**Net spin moment per atom and density of states near the Fermi level of crystals of space group Pmm2 from calculation**

For this numerical experiment the net spin moment per atom and density of states near the Fermi level of 10 crystals of space group Pmm2 were calculated with PBE, using FLEUR, and the results are collected in the following table. The structures used here were not relaxed in the present calculations but had previously been relaxed with PBEsol.

```
crystal,net moment per atom (μB),DOS within 0.2 eV of the Fermi level (states/eV per atom)
FeCoPd,1.6,0.7
Fe2Co2Ni3Pd,1.4,0.7
MnCoNiPd,1.6,0.8
FeCoAu,1.5,0.9
Mn2Ni4PdPt,1.2,1.0
CoCu,0.8,1.1
CoCu2Pt2Rh,0.5,1.2
MnCoNi6,1.1,1.2
CoNi2Cu2Rh,0.6,1.2
Ni3Ir,0.5,1.7
```

For the 3 crystals that contain copper, the mean net spin moment per atom is 0.6 μB, and for all other crystals in the table it is 1.3 μB. On the whole, the density of states near the Fermi level is lower where the net spin moment per atom is larger, even if not every pair of crystals follows this pattern. One pair that departs from this trend is MnCoNiPd and Fe2Co2Ni3Pd. Although the net spin moment per atom of MnCoNiPd is larger (1.6 μB compared with 1.4 μB), its density of states near the Fermi level of 0.8 states/eV per atom is higher than the 0.7 states/eV per atom found for Fe2Co2Ni3Pd.